## Band gaps of crystals of four elements: calculated values

Calculations were carried out with GPAW at the rSCAN level for 9 crystals of four elements. The band gaps obtained are listed below. The calculations were based on structures relaxed in advance with PBE. The mean atomic mass was determined from the formula of each crystal, not from the calculations.

```
crystal	structure	band gap (eV)	mean atomic mass (u)
In3SbAsP	P3m1	0.0	95
In2TlSbS4	I-42m	0.9	86
LiInTl2Cl6	P-3m1	4.0	74
Al2InAs2P	Imm2	1.8	58
Al3SbAs2P2	Fmm2	0.0	52
Ba2ZrTiO6	Pmm2	2.7	51
ZrSiGe2O8	C2	4.9	33
Sc3AlGa2N6	P3m1	3.0	32
KNaTiF6	F-43m	5.3	25
```

Where the band gap is larger, the mean atomic mass is mostly lower. LiInTl2Cl6 goes against this: its band gap is larger than that of Al3SbAs2P2 (4.0 eV against 0.0 eV), yet its mean atomic mass is higher (74 u against 52 u).